Maximum gap near the Fermi level and maximum atomic spin moment of point defects in crystals that contain nitrogen

For 7 point defects in crystals that contain nitrogen, the maximum gap near the Fermi level and maximum atomic spin moment were calculated with PBEsol+D3 using GPAW, and the results are given below. Geometries were taken from a prior relaxation with PBEsol.

| crystal | crystal structure | defect | max. gap near the Fermi level (eV) | max. spin moment of an atom (μB) |
|---|---|---|---|---|
| GaAlN2 | R-3m | N interstitial, cell of 33 atoms | 1.5 | 0.09 |
| Si5GeN8 | Pm | C-doped, cell of 28 atoms | 2.9 | 0.22 |
| AlBN2 | P-4m2 | Al vacancy, cell of 63 atoms | 2.3 | 0.09 |
| ZnSiN2 | R3m | N vacancy (next to 1 Si), cell of 27 atoms | 1.1 | 0.14 |
| Al2Ga3InN6 | Cm | Al vacancy (site 2 of 2), cell of 35 atoms | 1.2 | 0.24 |
| MgGeN2 | R3m | N interstitial, cell of 29 atoms | 0.3 | 0.14 |
| GaAl3N4 | P-43m | Pb-doped, cell of 32 atoms | 1.9 | 0.12 |

Sorting the crystals by maximum atomic spin moment reveals no clear pattern in the maximum gap near the Fermi level.